## On the mean nearest-neighbour distance and longitudinal speed of sound of crystals that contain rhodium

Using SevenNet 0.13.0 with SevenNet-0, we computed mean nearest-neighbour distance and longitudinal speed of sound for 9 crystals that contain rhodium. The values follow.

```
crystal     structure  mean nearest-neighbour distance (Å)  longitudinal speed of sound (km/s)
AgRh2Ru          P3m1                                 2.70                                 4.9
Co2RhIr          R-3m                                 2.57                                 5.0
Rh2W             Cmcm                                 2.70                                 5.0
TaRh6Mo         P-6m2                                 2.72                                 5.1
Fe2Ni5Rh         Pmmm                                 2.49                                 5.2
Nb6CoRh         P-4m2                                 2.62                                 5.5
Al5Co2Rh3        C2/m                                 2.52                                 5.7
Ni3Rh      Cu3Au type                                 2.56                                 5.9
Fe2Rh2N        P4/mmm                                 2.10                                 6.0
```

Of all entries, Fe2Rh2N has the highest longitudinal speed of sound, at 6.0 km/s, and AgRh2Ru the lowest, at 4.9 km/s. A higher longitudinal speed of sound mostly goes with a smaller mean nearest-neighbour distance. An exception: Ni3Rh has the higher longitudinal speed of sound (5.9 km/s against 5.2 km/s for Fe2Ni5Rh) but a larger mean nearest-neighbour distance (2.56 Å against 2.49 Å).